**Worked example: minimum direct gap, mean nearest-neighbour distance and density of crystals of three elements**

The table below lists the calculated minimum direct gap, mean nearest-neighbour distance and density of 10 crystals of three elements, obtained with PBEsol in Quantum ESPRESSO 7.5. Keep in mind that the mean atomic mass follows from the formula alone.

| crystal | minimum direct gap (eV) | mean nearest-neighbour distance (Å) | mean atomic mass (u) | density (g/cm³) |
|---|---|---|---|---|
| ZnBe2F6 (C222) | 6.04 | 1.589 | 22 | 2.42 |
| Si3GeO8 (P-4) | 5.18 | 1.636 | 24 | 2.60 |
| MgCdS2 (P-4m2) | 2.01 | 2.466 | 50 | 3.53 |
| Al3In2As5 (I-4m2) | 0.81 | 2.500 | 69 | 4.58 |
| YScO3 (R-3c) | 3.78 | 2.091 | 36 | 4.93 |
| Li2AgF3 (P-3m1) | 2.29 | 2.086 | 30 | 5.01 |
| NaSbO3 (Pnma) | 1.45 | 2.055 | 39 | 5.55 |
| Zr3Ge3N8 (R-3m) | 1.48 | 2.040 | 43 | 6.07 |
| ScIn3N4 (Pm) | 0.71 | 2.120 | 56 | 6.14 |
| SrHfO3 (Cmcm) | 4.08 | 2.174 | 63 | 7.72 |

Next, set mean nearest-neighbour distance against mean atomic mass. On the whole, the crystals with a larger mean nearest-neighbour distance are those with a higher mean atomic mass. YScO3 runs against this trend. Its mean nearest-neighbour distance is larger than that of Zr3Ge3N8 (2.091 Å against 2.040 Å), yet its mean atomic mass is lower (36 u against 43 u). Both YScO3 and ScIn3N4 have close values of mean nearest-neighbour distance (2.091 Å and 2.120 Å), yet YScO3 has a mean atomic mass of 36 u and ScIn3N4 one of 56 u. The mean nearest-neighbour distance ranges from 1.589 Å for ZnBe2F6 up to 2.500 Å for Al3In2As5.